## Crystals that contain fluorine: calculated maximum atomic spin moment and degree of spin polarisation near the Fermi level

The table below lists the maximum atomic spin moment and degree of spin polarisation near the Fermi level of 7 crystals that contain fluorine, all of which were calculated with PBEsol in GPAW.

| crystal | structure | max. spin moment of an atom (μB) | degree of spin polarisation (%) |
|---|---|---|---|
| CrInF5 | Immm | 3.47 | 100 |
| Mn2NClF2 | Pmmm | 3.00 | 39 |
| Fe2NClF2 | Pmmm | 1.99 | 25 |
| NiHgF3 | cubic perovskite | 1.72 | 11 |
| TiOF | R-3m | 0.81 | 95 |
| MgCuF4 | Cmmm | 0.75 | 100 |
| BaCoPF | P4/nmm | 0.49 | 13 |

No consistent trend links the maximum atomic spin moment to the degree of spin polarisation near the Fermi level across these crystals.